**Point defects in crystals that contain zinc: change in volume per atom and distance to the site's neighbours**

This page collects calculated change in volume per atom and distance to the site's neighbours for 9 point defects in crystals that contain zinc. The calculations used PET-OMat-S in UPET.

```
crystal      crystal structure                      defect  change in volume (%)  mean distance to neighbours (Å)
Cu2ZnSnSe4               I-42m                      25% Ge                 −0.50                             2.51
ZnAl2O4                 spinel  Cu-doped, cell of 56 atoms                  0.07                             1.99
Ba3Zn2Au2P4              P-3m1  Al-doped, cell of 44 atoms                  0.16                             2.49
Zn6Te3SeS2                P31m  Al-doped, cell of 36 atoms                  0.43                             2.47
Zn6TeS5                   P3m1  Al-doped, cell of 36 atoms                  0.68                             2.31
Zn3Al5                    P2/m  Mg-doped, cell of 32 atoms                  1.20                             2.88
Cu2ZnSnS4                  I-4  Ca-doped, cell of 32 atoms                  1.22                             2.65
Mg3Zn5S8                    Pm  Cd-doped, cell of 32 atoms                  1.66                             2.54
MgZnGeSnO6                  R3  Cd-doped, cell of 40 atoms                  2.19                             2.18
```

Sorting by distance to the site's neighbours does not bring any clear order into the change in volume per atom. The distance to the site's neighbours ranges from 1.99 Å for Cu-doped ZnAl2O4 to 2.88 Å for Mg-doped Zn3Al5.